We calculated the formation energy and band gap of 9 crystals of space group Pmn2_1 that contain lead using PBEsol as implemented in VASP, and the results are collected in the following table. The column of mean atomic masses is derived from the formulas and is not a result of the calculations.

```
crystal    mean atomic mass (u)  formation energy (eV/atom)  band gap (eV)
GePb2C                   124.76                       0.959           0.00
Ge2SnPb                  117.79                       0.163           0.00
CuAg2Pb                  121.62                       0.143           0.00
GePbSeS                   97.72                      −0.375           0.31
Zr2SiPb                  104.43                      −0.476           0.00
MgPb2S3                   89.15                      −0.803           0.85
GePbO4                    57.30                      −1.263           0.19
CsPbBrCl2                 98.18                      −1.509           3.00
SiPbO4                    49.88                      −1.662           0.32
```

The formation energy ranges from −1.662 eV/atom for SiPbO4 to 0.959 eV/atom for GePb2C. A higher formation energy is mostly found in crystals whose mean atomic mass is also higher.

Not all pairs follow the trend. For CsPbBrCl2, the mean atomic mass is higher than for MgPb2S3 (98.18 u against 89.15 u), while the formation energy of CsPbBrCl2 (−1.509 eV/atom) is lower than that of MgPb2S3 (−0.803 eV/atom). A similar mean atomic mass, 97.72 u for GePbSeS and 98.18 u for CsPbBrCl2, does not imply a similar formation energy: the values are −0.375 eV/atom and −1.509 eV/atom.